For 8 crystals that contain titanium I give here the elastic constant C11 and mean nearest-neighbour distance. The values come from my own calculations with PET-OMAD-S, run in UPET 0.3.1. Whether all of these crystals can actually be made is not something such calculations reveal, and some exist only on paper.

| crystal | structure | C11 (GPa) | mean nearest-neighbour distance (Å) |
|---|---|---|---|
| TiB12C2 | R-3m | 448.5 | 1.6737 |
| SrTiO3 | cubic perovskite | 328.2 | 2.1060 |
| TiSiC2 | P6_3mc | 319.7 | 1.9209 |
| TiNb3Si2C6 | P3m1 | 298.6 | 1.9822 |
| TiSi | rock salt | 280.6 | 2.5133 |
| TiAlCuIr | F-43m | 198.2 | 2.6134 |
| TiAl2Cu | R3m | 135.0 | 2.6563 |
| Ba2ZrTiSe6 | P-3m1 | 76.0 | 2.7533 |

A larger mean nearest-neighbour distance mostly goes with a lower elastic constant C11 in this table. The tendency does not hold for SrTiO3 and TiSiC2: with 2.1060 Å the mean nearest-neighbour distance of SrTiO3 is larger than the 1.9209 Å of TiSiC2, while the elastic constant C11 of SrTiO3, 328.2 GPa, is higher than that of TiSiC2, 319.7 GPa. The mean nearest-neighbour distance ranges from 1.6737 Å for TiB12C2 to 2.7533 Å for Ba2ZrTiSe6.